**Mean nearest-neighbour distance and effective electron mass for a set of crystals of three elements**

Using VASP 6.6.1 with r2SCAN, we calculated the mean nearest-neighbour distance and effective electron mass of 9 crystals of three elements. The results are tabulated here.

```
crystal  structure  mean nearest-neighbour distance (Å)  electron mass (mₑ)
AlIn3P4         Pm                                2.459               0.136
Ga5As4P         Cm                                2.417               0.066
Ag3PS4       I-42m                                2.244               0.230
Li8TeO3      Pm-3m                                2.203               0.557
Ga6AsN5       P31m                                1.996               0.146
ZrGe3O8       C2/m                                1.910               0.328
TaNbO5        Pmm2                                1.879               0.708
HfSiO4       P-4m2                                1.860               0.366
Si3SnO8         P3                                1.635               0.748
```

The largest effective electron mass in the table belongs to Si3SnO8 (0.748 mₑ), the smallest to Ga5As4P (0.066 mₑ). Crystals with a larger mean nearest-neighbour distance tend to have a smaller effective electron mass. An exception is Li8TeO3, whose mean nearest-neighbour distance of 2.203 Å exceeds that of ZrGe3O8 (1.910 Å), yet whose effective electron mass (0.557 mₑ) is larger than that of ZrGe3O8 (0.328 mₑ). Crystals that contain oxygen (5 in total) have a mean effective electron mass of 0.541 mₑ, against 0.145 mₑ for the others. The mean nearest-neighbour distance barely separates ZrGe3O8 (1.910 Å) from TaNbO5 (1.879 Å), whereas the effective electron mass does (0.328 mₑ versus 0.708 mₑ).